### Mean nearest-neighbour distance and surface energy of films with (010) faces that contain oxygen from calculation

Using MACE, we computed the mean nearest-neighbour distance and surface energy of 17 films with (010) faces that contain oxygen at the MACE-MPA-0 level. The results are listed in the table.

```json
[
  {"crystal": "LaBO3(010)", "crystal structure": "P2_1/m", "film": "7.7 Å", "mean nearest-neighbour distance (Å)": 1.575, "surface energy (J/m²)": 1.131},
  {"crystal": "GaBSO2(010)", "crystal structure": "Ima2", "film": "13.5 Å", "mean nearest-neighbour distance (Å)": 1.673, "surface energy (J/m²)": 0.275},
  {"crystal": "TiSiO4(010)", "crystal structure": "Cmmm", "film": "6.4 Å", "mean nearest-neighbour distance (Å)": 1.793, "surface energy (J/m²)": 0.568},
  {"crystal": "ScAl2InO6(010)", "crystal structure": "P2_1/c", "film": "10.3 Å", "mean nearest-neighbour distance (Å)": 1.858, "surface energy (J/m²)": 0.778},
  {"crystal": "Y2HfSiO7(010)", "crystal structure": "Cm", "film": "13.8 Å", "mean nearest-neighbour distance (Å)": 1.865, "surface energy (J/m²)": 1.179},
  {"crystal": "SnSiO4(010)", "crystal structure": "Cmmm", "film": "9.8 Å", "mean nearest-neighbour distance (Å)": 1.866, "surface energy (J/m²)": 1.187},
  {"crystal": "TiZnO3(010)", "crystal structure": "Pna2_1", "film": "5.1 Å", "mean nearest-neighbour distance (Å)": 1.879, "surface energy (J/m²)": 0.928},
  {"crystal": "CuWO4(010)", "crystal structure": "P2/c", "film": "16.6 Å", "mean nearest-neighbour distance (Å)": 1.893, "surface energy (J/m²)": 0.846},
  {"crystal": "HfTiO4(010)", "crystal structure": "Pc", "film": "4.9 Å", "mean nearest-neighbour distance (Å)": 1.924, "surface energy (J/m²)": 0.653},
  {"crystal": "TiIrO4(010)", "crystal structure": "P2_1/c", "film": "9.7 Å", "mean nearest-neighbour distance (Å)": 1.926, "surface energy (J/m²)": 1.135},
  {"crystal": "PtRhO4(010)", "crystal structure": "Cmmm", "film": "12.9 Å", "mean nearest-neighbour distance (Å)": 1.988, "surface energy (J/m²)": 0.715},
  {"crystal": "CrPbO4(010)", "crystal structure": "Cmmm", "film": "10.1 Å", "mean nearest-neighbour distance (Å)": 1.994, "surface energy (J/m²)": 0.549},
  {"crystal": "ZrHf3O8(010)", "crystal structure": "Cmmm", "film": "6.9 Å", "mean nearest-neighbour distance (Å)": 2.004, "surface energy (J/m²)": 0.681},
  {"crystal": "Cd2SnO4(010)", "crystal structure": "Pbam", "film": "5.0 Å", "mean nearest-neighbour distance (Å)": 2.117, "surface energy (J/m²)": 0.821},
  {"crystal": "PbO2(010)", "crystal structure": "Pbcn", "film": "14.8 Å", "mean nearest-neighbour distance (Å)": 2.162, "surface energy (J/m²)": 0.821},
  {"crystal": "Ba2LaNbO6(010)", "crystal structure": "C2/m", "film": "12.1 Å", "mean nearest-neighbour distance (Å)": 2.184, "surface energy (J/m²)": 1.007},
  {"crystal": "KTlO(010)", "crystal structure": "C2/m", "film": "7.2 Å", "mean nearest-neighbour distance (Å)": 2.419, "surface energy (J/m²)": 0.240}
]
```

Of all entries, the mean nearest-neighbour distance is largest for KTlO(010), at 2.419 Å, and smallest for LaBO3(010), at 1.575 Å. Across the crystals listed, the mean nearest-neighbour distance gives no reliable indication of the surface energy. ScAl2InO6(010) and SnSiO4(010) have nearly the same mean nearest-neighbour distance (1.858 Å and 1.866 Å) but clearly different values of the surface energy (0.778 J/m² and 1.187 J/m²).